### Crystals that contain selenium, minimum direct gap, refractive index at 193 nm, reflectance at 589 nm and volume per atom

Here you find 10 crystals that contain selenium, each with its minimum direct gap, refractive index at 193 nm, reflectance at 589 nm and volume per atom. These numbers come from HSE06 calculations run in VASP.

| crystal | structure | minimum direct gap (eV) | refractive index at 193 nm | reflectance at 589 nm (%) | volume per atom (Å³) |
|---|---|---|---|---|---|
| MgSe | zinc blende | 3.6 | 2.94 | 13.06 | 26.25 |
| AlGaAg2Se4 | I-4 | 1.9 | 2.37 | 21.38 | 24.92 |
| AlGaAu2Se4 | I-4 | 0.8 | 2.36 | 24.82 | 24.40 |
| CuAgHgSiSe4 | I-4 | 0.9 | 2.18 | 25.24 | 24.30 |
| MgCuAgSiSe4 | I-4 | 1.9 | 2.40 | 19.69 | 23.67 |
| AlGaCu2Se4 | I-4 | 1.8 | 2.48 | 23.31 | 22.02 |
| AlCuSe2 | P6_3/mmc | 2.2 | 2.39 | 20.39 | 21.96 |
| MgSe | rock salt | 3.6 | 3.01 | 18.51 | 20.30 |
| MgGe2SeS2 | I4/mmm | 0.9 | 1.58 | 50.98 | 19.87 |
| CuBSe2 | I-42d | 2.4 | 2.10 | 23.07 | 16.96 |

In most cases, the crystal with the higher refractive index at 193 nm has the lower reflectance at 589 nm. AlGaAu2Se4 and CuBSe2 go against this tendency. With a refractive index at 193 nm of 2.36, AlGaAu2Se4 is above CuBSe2 (2.10), while the reflectance at 589 nm of AlGaAu2Se4, 24.82 %, is higher than that of CuBSe2, 23.07 %. The series AlGaCu2Se4 2.48, AlGaAg2Se4 2.37, AlGaAu2Se4 2.36 shows a steady drop in the refractive index at 193 nm as the element moves down the group. Of all crystals here, MgGe2SeS2 comes out with the lowest refractive index at 193 nm, 1.58. At the other end is MgSe (rock salt), with 3.01.

Keep in mind that calculations like these don't show whether all of these crystals can actually be made. Some of them exist only on paper.